This table gives maximum shift of a host atom and defect formation energy for 10 nitrogen interstitials. Calculations done in UPET at the PET-MAD-S 1.6 level.

```
crystal	crystal structure	defect	max. shift of a host atom (Å)	defect formation energy (eV)
Al2Ga2AsN3	Cm	N interstitial, cell of 33 atoms	0.7	2.103
Pt4Si3Ge	Pmc2_1	N interstitial, cell of 33 atoms	0.7	1.757
HfN	NiAs type	N interstitial, cell of 37 atoms	0.7	3.538
WMo3N4	P-6m2	N interstitial, cell of 33 atoms	0.5	2.044
Ta2As3P	Cm	N interstitial, cell of 37 atoms	0.4	1.701
HfTa2Si6	C222	N interstitial, cell of 37 atoms	0.3	0.384
Ir3W	P6_3/mmc	N interstitial, cell of 25 atoms	0.2	2.998
Cu	hcp	N interstitial, +2% biaxial strain in the (0001) plane, cell of 37 atoms	0.1	1.629
Cu3Au	Cu3Au type	N interstitial, cell of 33 atoms	0.1	1.503
Ti3TaAl8	Cm	N interstitial, cell of 25 atoms	0.1	-1.062
```

Where the maximum shift of a host atom is larger, the defect formation energy is mostly higher as well. The N interstitial in Pt4Si3Ge and the N interstitial in Ir3W go against this. Maximum shift of a host atom: 0.7 Å for the N interstitial in Pt4Si3Ge, 0.2 Å for the N interstitial in Ir3W. Defect formation energy: 1.757 eV for the N interstitial in Pt4Si3Ge, 2.998 eV for the N interstitial in Ir3W. So the N interstitial in Pt4Si3Ge has the larger maximum shift of a host atom but the lower defect formation energy. The 3 crystals that contain tantalum average 0.341 eV in defect formation energy. The others average 2.225 eV. The N interstitial in HfN has the highest defect formation energy in the table, 3.538 eV. The N interstitial in Ti3TaAl8 has the lowest, -1.062 eV.

Only neutral defects are considered. Atoms are exchanged with the pure elements.